Let's start with the table. It has 10 aluminium-doped crystals, and the density of states near the Fermi level, change in volume per atom and distance to the site's neighbours for each come from calculations with PBEsol in VASP 6.6.1.

```
crystal     crystal structure                      defect  DOS within 0.4 eV of the Fermi level (states/eV per atom)  change in volume (%)  mean distance to neighbours (Å)
TaSiC2                   P3m1  Al-doped, cell of 36 atoms                                                       0.27                  0.85                            2.044
Ni                        fcc  Al-doped, cell of 27 atoms                                                       1.44                  0.65                            2.462
LuOs3B2                P6/mmm  Al-doped, cell of 36 atoms                                                       0.62                  2.32                            2.473
CoRuSi                  P-62m  Al-doped, cell of 27 atoms                                                       1.11                  0.59                            2.515
CoNiSi2Ge2                R3m  Al-doped, cell of 24 atoms                                                       0.34                  4.77                            2.536
CoNiSi4                  R-3m  Al-doped, cell of 24 atoms                                                       0.22                  0.92                            2.536
HfSi2                    Cmcm  Al-doped, cell of 30 atoms                                                       0.22                  0.42                            2.709
ZnPd6Pb                P4/mmm  Al-doped, cell of 32 atoms                                                       0.79                 −1.83                            2.726
HfAu2                  I4/mmm  Al-doped, cell of 27 atoms                                                       0.37                 −0.70                            2.853
Zr2InC               P6_3/mmc  Al-doped, cell of 32 atoms                                                       0.34                 −0.60                            3.222
```

Among these crystals, Al-doped CoNiSi2Ge2 has the largest change in volume per atom, 4.77 %, while Al-doped ZnPd6Pb has the smallest, −1.83 %. A crystal with a larger distance to the site's neighbours here usually has a smaller change in volume per atom, though it isn't a strict rule. Not every crystal fits, though. Al-doped CoNiSi2Ge2 has a distance to the site's neighbours of 2.536 Å against 2.462 Å for Al-doped Ni, but its change in volume per atom, at 4.77 %, is larger than the 0.65 % of Al-doped Ni. The 3 crystals that contain nickel have a mean change in volume per atom of 2.11 %, and the rest have one of 0.15 %. If you look at Al-doped CoRuSi and Al-doped CoNiSi2Ge2, the distance to the site's neighbours is close, 2.515 Å versus 2.536 Å, but the change in volume per atom is 0.59 % versus 4.77 %, which is a clear difference.